## Lattice parameter a and minimum optical phonon frequency of crystals with the Heusler structure that contain tin

This table lists 8 crystals with the Heusler structure that contain tin. For each one it gives the lattice parameter a and minimum optical phonon frequency. All values were calculated with SevenNet-l3i5 in SevenNet 0.13.0.

```
crystal  a (Å)  min. optical phonon at Γ (cm⁻¹)
Ni2RuSn   6.05                            118.6
Ag2PdSn   6.64                             84.3
Ni2AgSn   6.20                            121.9
Ni2AuSn   6.20                            102.0
Cu2PdSn   6.23                             78.6
Ni2PtSn   6.09                            108.3
MnAg2Sn   6.70                             62.8
Ni2ReSn   6.09                            114.8
```

The minimum optical phonon frequency runs from 62.8 cm⁻¹ for MnAg2Sn up to 121.9 cm⁻¹ for Ni2AgSn. Put the minimum optical phonon frequency next to the lattice parameter a. Mostly, when one goes up, the other goes down. Here's an exception. The minimum optical phonon frequency of Ni2AgSn, 121.9 cm⁻¹, is higher than the 108.3 cm⁻¹ of Ni2PtSn. Even so, the lattice parameter a of Ni2AgSn is larger: 6.20 Å, where Ni2PtSn has 6.09 Å. There are 5 crystals here that contain nickel. On average their minimum optical phonon frequency is 113.1 cm⁻¹, against 75.2 cm⁻¹ for the remaining ones.